### Calculated elastic constant C44, shear modulus and elastic constant C12 for crystals that contain strontium

This table reports calculated elastic constant C44, shear modulus and elastic constant C12 for 12 crystals that contain strontium. The calculations used SevenNet-l3i5 in SevenNet.

```
crystal,C44 (GPa),shear modulus (GPa),C12 (GPa)
Sr6GaBiO2 (P4/mmm),17.0,18,16.5
SrHg (CsCl type),15.8,15,19.1
Sr2Cu2SeSF2 (P4mm),27.9,26,30.3
Sr2Fe2O5 (P4/mmm),38.5,55,48.9
Sr2Ni2O5 (P4/mmm),34.5,45,50.4
SrZrNi4Si4 (P4mm),47.8,39,61.5
Sr4Al6O13 (I-43m),31.2,30,65.5
BaSrTiSnO6 (P4/mmm),93.4,95,86.2
Sr2TaFeO6 (P4/mmm),76.8,87,88.9
Ba2SrZr3O9 (P-3m1),94.2,85,89.5
Ba2SrTi3O9 (P-3m1),93.0,98,98.6
SrCaCu2O4 (P4/mmm),37.8,60,135.7
```

- Among the entries, the highest shear modulus belongs to Ba2SrTi3O9, at 98 GPa, and the lowest to SrHg, at 15 GPa.
- Across the table, elastic constant C44 and shear modulus tend to increase together: crystals with a higher elastic constant C44 mostly have a higher shear modulus.
- The tendency does not hold for SrZrNi4Si4 relative to SrCaCu2O4: with 47.8 GPa against 37.8 GPa, SrZrNi4Si4 has the higher elastic constant C44, but its shear modulus of 39 GPa is lower than that of SrCaCu2O4, 60 GPa.
- Averaged over the 3 crystals that contain barium, the shear modulus is 93 GPa. For the remaining crystals, the mean is 42 GPa.

It should be kept in mind that such calculations do not show whether every crystal listed can be made. Some have so far been described only on paper.